Effective electron mass and minimum direct gap for a set of crystals of three elements

This table gives the effective electron mass and minimum direct gap of 9 crystals of three elements. The figures were calculated, using LDA within FLEUR. The crystal structures had been relaxed beforehand with a different method, PBEsol. The mean atomic mass in the table is not a calculated result. It follows directly from the chemical formula.

```
crystal	structure	electron mass (mₑ)	minimum direct gap (eV)	mean atomic mass (u)
Si5CN8	F-43m	0.509	2.1	18.9
NaAlTe2	I4/mcm	0.275	1.2	76.3
Li4PH	I4_1/a	0.330	1.6	10.0
LuScO3	P2_1/m	1.145	3.9	53.6
ZrPtGe	half-Heusler	1.129	1.9	119.6
Li2NiH4	I4/mmm	0.404	0.8	10.9
AlBN2	P-4m2	0.419	3.0	16.5
CdSnO3	R3c	0.148	0.7	55.8
ZnGeN2	R-3m	0.453	1.0	41.5
```

For the minimum direct gap, the extremes are LuScO3 (3.9 eV) and CdSnO3 (0.7 eV), the former being the largest and the latter the smallest. As a general trend, a crystal with a larger effective electron mass tends to have a larger minimum direct gap too. The trend does not hold for ZrPtGe and AlBN2. Although the effective electron mass of ZrPtGe is larger (1.129 mₑ against 0.419 mₑ), its minimum direct gap of 1.9 eV is smaller than the 3.0 eV of AlBN2.